The values in the table below are the band gaps of 8 crystals that contain magnesium, calculated with PBEsol using FLEUR MaX-R8.1. I should add that the structures used here had already been relaxed with PBE. I included the mean atomic mass, though it comes from the formula alone and not from the calculations.

```
crystal        structure  band gap (eV)  mean atomic mass (u)
MgO2                R-3m            2.3                    19
Mg3CdF8            Pm-3m            4.4                    28
CaMgRh4O8          F-43m            1.0                    43
MgZnSe2           P6_3mc            1.4                    62
MgMnNi4Sn2        P4/mmm            0.0                    69
MgCuSb      half-Heusler            0.0                    70
MgCdPb2O4             Pm            2.0                    77
PrMgCd2          Heusler            0.0                    98
```

The mean atomic mass tends to move opposite to the band gap, in the sense that crystals whose band gap is larger mostly have a lower mean atomic mass. An example that does not follow the pattern is MgCdPb2O4, whose band gap of 2.0 eV exceeds the 1.0 eV of CaMgRh4O8, while the mean atomic mass of MgCdPb2O4 (77 u) is higher than that of CaMgRh4O8 (43 u).